### Volume per atom, band gap and density of crystals with the rock-salt structure

The table below holds 18 crystals with the rock-salt structure. Its columns give the volume per atom, band gap and density. The values come from calculations with r2SCAN+SOC in VASP.

| crystal | volume per atom (Å³) | band gap (eV) | density (g/cm³) |
|---|---|---|---|
| LiF | 7.93 | 10.310 | 2.72 |
| LiCl | 16.65 | 7.260 | 2.11 |
| AlN | 8.21 | 5.542 | 4.15 |
| NaBr | 26.10 | 4.858 | 3.27 |
| LiI | 27.28 | 4.651 | 4.07 |
| AgBr | 24.16 | 1.166 | 6.45 |
| GaN | 9.42 | 1.106 | 7.38 |
| YN | 14.67 | 0.579 | 5.82 |
| ScN | 11.45 | 0.324 | 4.28 |
| PbS | 26.36 | 0.299 | 7.54 |
| PbSe | 29.17 | 0.225 | 8.15 |
| SnS | 24.35 | 0.155 | 5.14 |
| ZrN | 12.07 | 0.000 | 7.24 |
| YSb | 29.94 | 0.000 | 5.84 |
| YSe | 23.88 | 0.000 | 5.84 |
| AuBr | 23.56 | 0.000 | 9.76 |
| YBi | 31.47 | 0.000 | 7.86 |
| HfN | 11.48 | 0.000 | 13.92 |

- Consider the 3 crystals that contain lithium. Their band gap averages 7.407 eV. For all other crystals, the average is 0.950 eV.
- Crystals with a higher density mostly have a smaller band gap. This is a tendency, not a strict rule.
- An exception appears with GaN and SnS. Of the two, GaN has the higher density: 7.38 g/cm³ versus 5.14 g/cm³. Its band gap, however, is larger: 1.106 eV versus 0.155 eV.